The density and mean nearest-neighbour distance of crystals of two elements

We consider here 7 crystals of two elements, whose density and mean nearest-neighbour distance were computed with CHGNet 0.3.0 in the chgnet package and are listed in the table that follows. The column giving the mean atomic mass is derived from the formula, not from the calculations.

| crystal | density (g/cm³) | mean atomic mass (u) | mean nearest-neighbour distance (Å) |
|---|---|---|---|
| LiMg7 (P-6m2) | 1.63 | 22 | 3.159 |
| Si7C (P-43m) | 2.51 | 26 | 2.114 |
| BaAl4 (I4/mmm) | 3.41 | 49 | 2.886 |
| Sn3N4 (P6_3/m) | 5.61 | 59 | 2.058 |
| NiPd (WC type) | 10.25 | 83 | 2.619 |
| PdBi (NiAs type) | 11.28 | 158 | 2.876 |
| TaRu (CsCl type) | 14.58 | 141 | 2.753 |

Knowing the mean nearest-neighbour distance of a crystal in this set would tell one little about its density. At 3.159 Å, the mean nearest-neighbour distance of LiMg7 is the largest in the table, whereas that of Sn3N4, at 2.058 Å, is the smallest.